Each row of the table is one of 9 crystals of space group Cm, and the columns give the volume per atom and band gap. These numbers were not measured but calculated, with r2SCAN in the unnamed plane-wave code. Calculations of this kind do not tell us whether all of these crystals can actually be made. Some of them exist only on paper.

```
crystal     volume per atom (Å³)  band gap (eV)
InCdAgSe3                   28.4            0.2
Ga6Sb5P                     27.3            0.0
In4As2PN                    24.1            0.0
Ga2In2AsP3                  23.5            1.1
Ga4AsP3                     20.8            1.8
Al2In3SbN4                  16.2            0.0
La5LuO9                     15.9            4.3
AlGaInN3                    12.3            1.7
AlGa2BiO6                   11.9            2.5
```

As a rule, crystals with a larger volume per atom have a smaller band gap, though the rule does not hold in every case. We can see an exception when we compare InCdAgSe3 with In4As2PN. InCdAgSe3 has the larger volume per atom (28.4 Å³ against 24.1 Å³), and yet its band gap of 0.2 eV is larger than the 0.0 eV of In4As2PN. If we pick out the 5 crystals that contain indium, their mean band gap comes to 0.6 eV. The others have a mean band gap of 2.1 eV. For Al2In3SbN4 the volume per atom is 16.2 Å³, and for La5LuO9 it is 15.9 Å³, which is very close. The band gap of the two is not close at all: 0.0 eV compared with 4.3 eV.